Calculated formation energy and elastic constant C44 for crystals of two elements

For 16 crystals of two elements I calculated the formation energy and elastic constant C44 with PBE, using GPAW. The results are in the table below.

```
crystal             formation energy (eV/atom)  C44 (GPa)
Ge3C (P6_3mc)                            0.562       49.8
Li2La (P6/mmm)                           0.110       11.8
Si7Ge (P-43m)                            0.009       72.0
WMo (CsCl type)                         -0.013      124.2
GaBi (zinc blende)                      -0.014       25.9
NbZn3 (Cu3Au type)                      -0.160       90.8
HgS (zinc blende)                       -0.189       23.8
SiC (P6_3mc)                            -0.245      158.6
LaAg (CsCl type)                        -0.265       22.1
Pt3Sn (Cu3Au type)                      -0.375       68.3
AgBr (rock salt)                        -0.384        7.3
SiSe2 (I-42d)                           -0.420       22.5
InSe (rock salt)                        -0.437       14.5
PbS (rock salt)                         -0.550       20.0
AlP (wurtzite)                          -0.634       37.4
TiRu (CsCl type)                        -0.733       87.1
```

In this set, elastic constant C44 and formation energy do not seem to be related in any clear way. Elastic constant C44 ranges from 7.3 GPa for AgBr up to 158.6 GPa for SiC. The 3 crystals that contain silicon have a mean elastic constant C44 of 84.4 GPa. The others average 44.8 GPa.